The table below gives density of states near the Fermi level, net spin moment per atom and degree of spin polarisation near the Fermi level for 14 crystals of two elements, calculated with r2SCAN+rVV10 using VASP. The atomic positions and cell shapes were taken from a prior relaxation with PBEsol. The column with the mean atomic mass was not calculated. It is simply worked out from the chemical formula.

| crystal | structure | DOS within 0.2 eV of the Fermi level (states/eV per atom) | net moment per atom (μB) | mean atomic mass (u) | degree of spin polarisation (%) |
|---|---|---|---|---|---|
| MgTi | P4/mmm | 0.801 | 0.6 | 36 | 7.57 |
| Ti3Ag5 | P4/mmm | 0.539 | 0.3 | 85 | 5.86 |
| CrPt5 | Cmmm | 1.219 | 0.6 | 171 | 37.73 |
| Fe3S4 | C2/m | 0.455 | 0.4 | 42 | 13.82 |
| Fe2B | I4/mcm | 0.493 | 1.5 | 41 | 37.94 |
| FePt | P4/mmm | 0.660 | 1.6 | 125 | 47.34 |
| Co5Ni | P2/m | 0.886 | 1.6 | 59 | 70.41 |
| GaFe3 | Fm-3m | 0.920 | 1.8 | 59 | 62.44 |
| FeRu | Fd-3m | 0.982 | 1.2 | 78 | 14.65 |
| Co4N | Pm-3m | 0.959 | 1.3 | 50 | 78.78 |
| FePd3 | Cu3Au type | 0.591 | 1.1 | 94 | 50.86 |
| Co3Cu5 | Im-3m | 0.621 | 0.7 | 62 | 49.17 |
| Co5Ir3 | Cmm2 | 1.081 | 1.3 | 109 | 45.79 |
| MnCo3 | P4/mmm | 0.759 | 2.2 | 58 | 64.71 |

Across the table, a larger net spin moment per atom tends to go with a higher degree of spin polarisation near the Fermi level. Fe2B and FePd3 go against this tendency. Fe2B has the larger net spin moment per atom of the two (1.5 μB against 1.1 μB), yet its degree of spin polarisation near the Fermi level (37.94 %) is lower than that of FePd3 (50.86 %). The highest degree of spin polarisation near the Fermi level here is that of Co4N, 78.78 %, and the lowest is that of Ti3Ag5, 5.86 %.